For 7 crystals that contain hafnium, density, volume per atom and longitudinal speed of sound were calculated with MACE-MPA-0, using MACE. The results are collected below.

```
crystal	density (g/cm³)	volume per atom (Å³)	longitudinal speed of sound (km/s)
Ba2ZrHfAg4O8 (P-1)	6.12	18.7	4.36
HfV2Co2 (I4/mmm)	9.21	14.4	4.54
HfTaSi (Fmmm)	12.37	17.3	4.89
HfTaGe2O8 (C222)	6.91	12.7	5.50
Sc4HfSi2GeO14 (Cm)	4.18	12.8	6.71
Hf2SiGeO8 (P2/c)	7.09	11.4	6.80
Mg4HfSiO8 (C2/m)	4.64	11.0	7.29
```

No crystal in the table exceeds the longitudinal speed of sound of Mg4HfSiO8, 7.29 km/s, and none falls below that of Ba2ZrHfAg4O8, 4.36 km/s. Longitudinal speed of sound and volume per atom mostly change in opposite directions, with higher longitudinal speeds of sound going along with smaller volumes per atom. The trend does not always hold. HfTaSi has a higher longitudinal speed of sound than HfV2Co2 (4.89 km/s against 4.54 km/s), yet its volume per atom is larger: 17.3 Å³ compared with 14.4 Å³. The mean longitudinal speed of sound is 6.42 km/s among the 4 crystals that contain silicon and 4.80 km/s among the others.